## Results for crystals of space group P1: density, band gap and formation energy

Calculations with r2SCAN in the unnamed code yield the density, band gap and formation energy of 10 crystals of space group P1, which the table collects.

\begin{tabular}{lrrr}
\hline
crystal & density (g/cm³) & band gap (eV) & formation energy (eV/atom) \\
\hline
Al2GaInSbN3 & 5.349 & 0.000 & -0.421 \\
AlIn5SbAs3N2 & 5.784 & 0.000 & -0.193 \\
Nb2PtIrW2Mo2 & 14.652 & 0.000 & -0.190 \\
In4As2PN & 5.637 & 0.000 & -0.195 \\
BeCu2GeTe3Se & 5.748 & 0.159 & -0.256 \\
Al3In3Sb2AsP3 & 4.448 & 0.190 & -0.400 \\
Al4Ga2Sb3AsP2 & 4.162 & 1.242 & -0.412 \\
Ba4Se3S5 & 4.182 & 1.519 & -1.658 \\
Al4Ga2SbAs3P2 & 3.954 & 1.519 & -0.533 \\
SiGe2SnO8 & 3.751 & 3.687 & -1.975 \\
\hline
\end{tabular}

As a tendency, the band gap is smaller in those crystals whose density is higher. BeCu2GeTe3Se and Al2GaInSbN3 go against this tendency: BeCu2GeTe3Se has the higher density of the two (5.748 g/cm³ against 5.349 g/cm³), yet its band gap, 0.159 eV, is larger than that of Al2GaInSbN3, 0.000 eV. The mean band gap is 0.048 eV for the 4 crystals that contain indium and 1.354 eV for the others.